For 10 point defects in crystals that contain silicon, the change in volume per atom and distance to the site's neighbours were calculated with SevenNet-l3i5. The calculations were performed with SevenNet, and the results are collected in the table.

\begin{tabular}{lrrrr}
\hline
crystal & crystal structure & defect & change in volume (\%) & mean distance to neighbours (Å) \\
\hline
SiPb & wurtzite & In-doped, cell of 36 atoms & -0.64 & 2.6942 \\
SiGe3 & Pmm2 & P-doped, −3\% biaxial strain in the (100) plane, cell of 64 atoms & -0.10 & 2.3666 \\
Si2Ge3Sn & P3m1 & As-doped, cell of 24 atoms & 0.18 & 2.4808 \\
TiTaW2Si4 & Pmm2 & 6.25\% Zn & 0.67 & 2.8024 \\
Si7Ge9 & P3m1 & Sb-doped, cell of 48 atoms & 1.18 & 2.6286 \\
WSiGe & C2/m & Sb-doped, cell of 36 atoms & 1.41 & 2.7771 \\
Si7Sn5 & Cm & 14.3\% As & 1.54 & 2.7091 \\
LaIrSi3 & I4mm & 16.7\% Al & 1.94 & 2.6571 \\
SiC & R3m & 14.3\% B & 2.24 & 2.0027 \\
Zn2SiGeAs4 & I-4 & Bi-doped, cell of 32 atoms & 2.53 & 2.7918 \\
\hline
\end{tabular}

When the crystals are compared by change in volume per atom, no consistent trend in the distance to the site's neighbours is observed.